The following table contains calculated values of the density and mean nearest-neighbour distance for 13 crystals that contain cobalt. The calculations were performed in the unnamed code with PBE.

```
crystal          structure  density (g/cm³)  mean nearest-neighbour distance (Å)
Hf4Co4Ge7           I4/mmm           10.671                               2.5338
Fe7Co5Pt2             Cmmm           10.275                               2.4742
FeCoPd2             P4/mmm           10.012                               2.6767
Co5Ru3Si2Ge2          Pmm2            8.979                               2.3790
Mn3Ga2Co6Sb          P-3m1            8.770                               2.4688
Mn3Co3Sb2As          P-62m            8.372                               2.4549
Fe4Co3Ni            I4/mmm            8.257                               2.4593
Fe5Co                 Cmmm            8.176                               2.4556
TiCoSb        half-Heusler            7.420                               2.5516
CoNiSi3Ge              R3m            5.569                               2.3369
Co3RuSi8              C2/m            5.189                               2.3256
CoNiRuSi6             P3m1            5.187                               2.3381
FeCoSi4             P4/mmm            4.860                               2.3261
```

In general, crystals with a higher density also have a larger mean nearest-neighbour distance, although the relation is not strict. This does not hold for Co5Ru3Si2Ge2 and TiCoSb. The density is 8.979 g/cm³ for Co5Ru3Si2Ge2 and 7.420 g/cm³ for TiCoSb, whereas the mean nearest-neighbour distance is 2.3790 Å for Co5Ru3Si2Ge2 and 2.5516 Å for TiCoSb, so that the mean nearest-neighbour distance of Co5Ru3Si2Ge2 is smaller. At 2.6767 Å, the mean nearest-neighbour distance of FeCoPd2 is the largest in this set. That of Co3RuSi8, at 2.3256 Å, is the smallest.